## Mean nearest-neighbour distance, formation energy and band gap for a set of crystals that contain gallium

The following table collects the calculated mean nearest-neighbour distance, formation energy and band gap of 9 crystals that contain gallium. The calculations were carried out in VASP at the r2SCAN level.

```
crystal,structure,mean nearest-neighbour distance (Å),formation energy (eV/atom),band gap (eV)
Ga3AsN4,P3m1,1.96,-0.169,0.15
GaAl3As4,Pmm2,2.43,-0.238,0.00
SrAl2Ga2,P-3m1,2.71,-0.240,0.00
Ga6AsPN4,P3m1,2.04,-0.329,0.00
Ga2HgTe4,I-42m,2.68,-0.356,0.74
Y6AlGaC2,Fm-3m,2.64,-0.621,0.00
GaCdS2Cl,P2/m,2.47,-0.696,1.15
Al2Ga3N5,I-4m2,1.91,-1.070,3.06
YAl2Ga3N6,P-4m2,1.96,-1.078,2.07
```

The band gap and the formation energy tend to move in opposite directions across the table. Of Ga3AsN4 and Ga6AsPN4, it is Ga3AsN4 that has the larger band gap (0.15 eV, against 0.00 eV for Ga6AsPN4). Its formation energy, however, is higher: −0.169 eV/atom against −0.329 eV/atom. Of all crystals listed, Ga3AsN4 has the highest formation energy (−0.169 eV/atom) and YAl2Ga3N6 the lowest (−1.078 eV/atom).